Crystals that contain nitrogen: density and minimum optical phonon frequency

This table covers 11 crystals that contain nitrogen and gives density and minimum optical phonon frequency for each. The values come from PET-OMat-S calculations run in UPET.

```
crystal,structure,density (g/cm³),min. optical phonon at Γ (cm⁻¹)
Zr3Sn3N8,R-3m,6.4,84
Zr3Ge3N8,R-3m,5.9,88
Sc2GaIn2N5,C2/m,6.4,93
Sc2HfN3,P-3m1,7.4,135
Mn3CoN,R3m,7.3,122
Sc3AlN,Pm-3m,3.4,218
W3Mo5N8,C2/m,11.7,88
Zr5HfN6,Pmmm,8.2,101
Ti3Mo2N5,Immm,6.9,-82
TaW4N5,P-6m2,15.6,47
Y2AlGa3N6,P3m1,6.2,-152
```

At the top for density stands TaW4N5, with 15.6 g/cm³. At the bottom stands Sc3AlN, with 3.4 g/cm³. Across these rows, density and minimum optical phonon frequency vary without a clear pattern. Negative values in the table mark imaginary frequencies. An imaginary mode means the structure is not stable in this form.